The minimum direct gap and effective electron mass of crystals of space group I4/mmm

For 9 crystals of space group I4/mmm, we collect here the minimum direct gap and effective electron mass as calculated with PBEsol using VASP 6.6.1.

| crystal | minimum direct gap (eV) | electron mass (mₑ) |
|---|---|---|
| Ba3Lu2S6 | 1.381 | 0.88 |
| BaSe2 | 1.010 | 0.72 |
| SrTa2Bi2O9 | 2.570 | 0.41 |
| Cs5Sr2Sb3 | 0.378 | 0.21 |
| SnPb4Te5 | 0.405 | 0.12 |
| Ag3Cl2F | 1.975 | 0.31 |
| Na2Li2I2O | 3.185 | 0.30 |
| Lu3InN4 | 0.594 | 0.21 |
| Zr2Hf3O10 | 3.513 | 0.92 |

Looking down the table, the crystals with a larger effective electron mass mostly show a larger minimum direct gap as well. Still, there are departures from the trend, such as Ba3Lu2S6 and Na2Li2I2O. Here Ba3Lu2S6 has the larger effective electron mass, at 0.88 mₑ against 0.30 mₑ, while its minimum direct gap is smaller, at 1.381 eV against 3.185 eV. Of all entries, Zr2Hf3O10 shows the largest minimum direct gap, 3.513 eV, and Cs5Sr2Sb3 the smallest, 0.378 eV. Of the crystals in the table, 3 contain oxygen. Their mean minimum direct gap is 3.089 eV, against 0.957 eV for the others.